Each of the 12 point defects in crystals that contain cadmium in the table was calculated with CHGNet 0.3.0+D3(BJ) in the chgnet package, and the table gives the resulting change in volume per atom and distance to the site's neighbours.

```
crystal     crystal structure                      defect  change in volume (%)  mean distance to neighbours (Å)
CdS                  wurtzite                    12.5% Sb                  1.46                           2.6629
Cd3HgSeS3                P3m1  Al-doped, cell of 32 atoms                 -1.50                           2.2728
Cd2SnO4                  Pbam  Ag-doped, cell of 28 atoms                 -0.27                           2.4134
ZnCd2Cl6                P-3m1                      25% Ga                 -2.85                           2.5563
CdZnS2                   P3m1                      25% Sb                  0.89                           2.6670
MgCd2Te2Se               P3m1   I-doped, cell of 24 atoms                  0.82                           3.0560
BaCd2P2                 P-3m1  As-doped, cell of 30 atoms                  0.81                           2.7514
ZnCd2S3                  Imm2   I-doped, cell of 30 atoms                  3.26                           2.9149
Cd2HgSeS2                P3m1  As-doped, cell of 36 atoms                  0.49                           2.6107
CaCdPCl                  Pmm2                     12.5% S                 -0.63                           2.6416
ZnCdO2                   P3m1                     12.5% N                  0.34                           2.0203
Zn2CdO3                    R3                     4.17% N                  0.06                           1.9861
```

Of all the entries, I-doped ZnCd2S3 reaches the largest change in volume per atom and ZnCd2Cl6 with 25% Ga the smallest, with 3.26 % and -2.85 % respectively. On the whole, distance to the site's neighbours and change in volume per atom rise together in this table: where the distance to the site's neighbours is larger, the change in volume per atom is mostly larger too. The tendency does not hold for ZnCd2Cl6 with 25% Ga and Zn2CdO3 with 4.17% N. Although the distance to the site's neighbours of ZnCd2Cl6 with 25% Ga is larger (2.5563 Å compared with 1.9861 Å), its change in volume per atom of -2.85 % is smaller than the 0.06 % of Zn2CdO3 with 4.17% N.